The table lists 8 crystals that contain sulfur with their mean nearest-neighbour distance, formation energy and density. We calculated these values with PBE+D3(BJ), using VASP. The mean atomic mass is not a computed result. It follows directly from the chemical formula.

```
crystal	structure	mean atomic mass (u)	mean nearest-neighbour distance (Å)	formation energy (eV/atom)	density (g/cm³)
TeS2	C2	63.9	2.238	-0.0380	4.306
PdS2	CdI2 type	56.8	2.397	-0.3066	5.716
Pt2SnSe5S	Cm	104.0	2.512	-0.3988	8.143
CoSO	P3m1	35.7	2.030	-0.5318	5.020
Ga8Se7S	P3m1	71.4	2.448	-0.5726	4.933
Zr2Sn2Se7S	Cm	83.7	2.667	-0.8266	5.586
NbW3Se3S5	Pm	86.8	2.448	-0.8492	7.766
HfWSe2S2	Pm	97.4	2.494	-0.9228	7.886
```

Zr2Sn2Se7S has the largest mean nearest-neighbour distance in the table, at 2.667 Å. CoSO has the smallest, at 2.030 Å. We observe a positive trend between the mean nearest-neighbour distance and the mean atomic mass. Exceptions may occur. Zr2Sn2Se7S and HfWSe2S2 run against this trend. Zr2Sn2Se7S has the larger mean nearest-neighbour distance (2.667 Å against 2.494 Å). Yet its mean atomic mass is lower (83.7 u against 97.4 u).